Computed band gaps for crystals of space group P3m1 that contain selenium

For 17 crystals of space group P3m1 that contain selenium I have computed the band gaps with WC, using FLEUR MaX-R8.1. The results are collected in the table below. I did not relax the structures with the method used for the properties but beforehand, with r2SCAN. Unlike the other columns, the mean atomic mass requires no calculation of the kind described here, since it is fixed by the formula.

```
crystal      mean atomic mass (u)  band gap (eV)
Hg3TeSe2                   147.89           0.00
CdPbSe2                    119.39           0.92
Cd3HgTe2Se2                118.87           0.00
ZnHgTeSe                   118.14           0.00
ZnPb3Se2S2                 113.63           1.00
MgSn2Pb3Se6                113.10           0.00
Cd3TeSe2                   103.80           0.00
ZnCd3Se2S2                  78.08           0.54
MgCdSe2                     73.66           1.23
Zn3HgSeS3                   71.49           0.70
Mg3HgSe2S2                  61.95           1.05
Zn3CdSeS3                   60.46           1.22
Zn2SeS                      60.45           1.31
Mg3TeSe2                    59.74           1.53
Zn3SeS2                     56.54           1.30
MgZn3SeS3                   49.45           1.54
Mg2SeS                      39.91           2.72
```

Averaged over the 5 crystals that contain tellurium, the band gap is 0.31 eV. For the remaining crystals the mean is 1.13 eV. A higher mean atomic mass goes, in most cases, with a smaller band gap. Consider CdPbSe2 and Cd3TeSe2. The mean atomic mass is 119.39 u for CdPbSe2 and 103.80 u for Cd3TeSe2, so CdPbSe2 has the higher mean atomic mass. Its band gap, however, is larger: 0.92 eV, as against 0.00 eV. I find another exception in ZnPb3Se2S2 and ZnCd3Se2S2. With a mean atomic mass of 113.63 u, ZnPb3Se2S2 exceeds ZnCd3Se2S2 (78.08 u), but the band gap of ZnPb3Se2S2, 1.00 eV, is larger than the 0.54 eV found for ZnCd3Se2S2.

Calculations of this kind do not show whether all of these crystals can be made, and some of them exist only on paper.